### Exercise: density of states near the Fermi level and Fermi velocity for crystals of two elements

The density of states near the Fermi level and Fermi velocity of 14 crystals of two elements were calculated with LDA (VWN). The program was FLEUR. The results are in the table. The atomic positions and cells had already been relaxed with PBEsol. Note the mean atomic mass column. It is taken from the formula, not from the calculations.

```
crystal           DOS within 0.2 eV of the Fermi level (states/eV per atom)  mean atomic mass (u)  mean Fermi velocity (×10⁵ m/s)
CdHg3 (I4/mmm)                                                        0.328                 178.5                          11.037
Hf3Zn (Pmm2)                                                          0.893                 150.2                           2.119
CoW2 (Fmmm)                                                           0.548                 142.2                           4.848
FePt (CsCl type)                                                      1.507                 125.5                           2.974
WMo2 (CdI2 type)                                                      0.565                 125.2                           7.613
NiW (P4/mmm)                                                          0.909                 121.3                           3.995
WMo3 (P2/m)                                                           0.589                 117.9                           7.227
PtSi (CsCl type)                                                      0.336                 111.6                           9.499
Ru3Mo (P-6m2)                                                         0.947                  99.8                           4.704
WC (WC type)                                                          0.150                  97.9                           5.331
NiRu (P-3m1)                                                          1.432                  79.9                           2.784
MnZn (CsCl type)                                                      0.605                  60.2                           2.773
TiCu (CsCl type)                                                      1.298                  55.7                           2.411
CoSi2 (fluorite)                                                      0.339                  38.4                           7.546
```

Sort the crystals by density of states near the Fermi level. The Fermi velocity then mostly falls. So a higher density of states near the Fermi level tends to mean a lower Fermi velocity. The trend has exceptions. One is FePt. Its density of states near the Fermi level is 1.507 states/eV per atom, above the 0.893 states/eV per atom of Hf3Zn. But its Fermi velocity, 2.974 ×10⁵ m/s, is higher than the 2.119 ×10⁵ m/s of Hf3Zn. Compare WMo2 and WC as well. The density of states near the Fermi level is 0.565 states/eV per atom for WMo2 and 0.150 states/eV per atom for WC. The higher density of states near the Fermi level thus belongs to WMo2. Even so, the Fermi velocity of WMo2 (7.613 ×10⁵ m/s) is higher than that of WC (5.331 ×10⁵ m/s). Of all the crystals, FePt has the highest density of states near the Fermi level. It is 1.507 states/eV per atom. At the other end stands WC, with 0.150 states/eV per atom.